**Computed lattice parameter a and effective hole mass of crystals of space group Imm2 that contain arsenic**

Below are 11 crystals of space group Imm2 that contain arsenic. For each one, the table shows the lattice parameter a and effective hole mass that come out of our LDA calculations in VASP.

| crystal | a (Å) | hole mass (mₑ) |
|---|---|---|
| B3SbAsP | 3.3973 | 0.242 |
| Al3AsP2 | 3.8981 | 0.309 |
| Al3As2P | 3.9461 | 0.272 |
| Al2GaAs3 | 3.9891 | 0.186 |
| Al4GaAs5 | 3.9914 | 0.206 |
| Al2Ga2InAs5 | 4.0360 | 0.129 |
| Al3SbAsP | 4.0600 | 0.240 |
| AlIn2AsP2 | 4.0858 | 0.165 |
| Al4InSbAs4 | 4.1153 | 0.186 |
| Al2GaSb2As | 4.2156 | 0.123 |
| Al3Sb2As | 4.2231 | 0.191 |

If we scan the lattice parameter a column, Al3Sb2As comes out on top and B3SbAsP ends up at the bottom. Effective hole mass and lattice parameter a tend to pull in opposite directions here: a larger effective hole mass usually comes with a smaller lattice parameter a. One exception shows up with Al3Sb2As and Al2Ga2InAs5: Al3Sb2As has the larger effective hole mass (0.191 mₑ against 0.129 mₑ), and still its lattice parameter a is larger, 4.2231 Å against 4.0360 Å. Group the 5 crystals that contain phosphorus together, and their mean lattice parameter a comes to 3.8775 Å. The rest come to 4.0951 Å.